**Calculated maximum atomic spin moment and substitution energy of antimony-doped crystals that contain silicon**

The data set covers 8 antimony-doped crystals that contain silicon. For each of them the table gives the maximum atomic spin moment and substitution energy, calculated with PBE in Quantum ESPRESSO.

```json
[
  {"crystal": "HfSiO4", "crystal structure": "I4_1/amd", "defect": "Sb-doped, cell of 48 atoms", "max. spin moment of an atom (μB)": 0.12, "substitution energy (eV)": 7.749},
  {"crystal": "Si5GeN8", "crystal structure": "I-4", "defect": "Sb-doped, cell of 28 atoms", "max. spin moment of an atom (μB)": 0.15, "substitution energy (eV)": 5.965},
  {"crystal": "Si2GeN4", "crystal structure": "Cc", "defect": "Sb-doped, cell of 28 atoms", "max. spin moment of an atom (μB)": 0.15, "substitution energy (eV)": 3.790},
  {"crystal": "Si3Ge3N8", "crystal structure": "Cc", "defect": "Sb-doped, cell of 28 atoms", "max. spin moment of an atom (μB)": 0.17, "substitution energy (eV)": 3.777},
  {"crystal": "V6Ni16Si7", "crystal structure": "Fm-3m", "defect": "Sb-doped, cell of 29 atoms", "max. spin moment of an atom (μB)": 1.06, "substitution energy (eV)": 2.762},
  {"crystal": "HfSi2SnO8", "crystal structure": "I-4m2", "defect": "Sb-doped, cell of 48 atoms", "max. spin moment of an atom (μB)": 0.18, "substitution energy (eV)": 1.582},
  {"crystal": "SnSiO4", "crystal structure": "C222_1", "defect": "Sb-doped, cell of 24 atoms", "max. spin moment of an atom (μB)": 0.20, "substitution energy (eV)": 1.412},
  {"crystal": "Ni2SiO4", "crystal structure": "spinel", "defect": "Sb-doped, cell of 28 atoms", "max. spin moment of an atom (μB)": 1.57, "substitution energy (eV)": 1.402}
]
```

As a rule, the maximum atomic spin moment is smaller where the substitution energy is higher, though not in every case. Sb-doped V6Ni16Si7 has a higher substitution energy than Sb-doped HfSi2SnO8 (2.762 eV against 1.582 eV), yet its maximum atomic spin moment is larger (1.06 μB against 0.18 μB). These are neutral defects. Any atom added or removed is taken from or given to the pure element.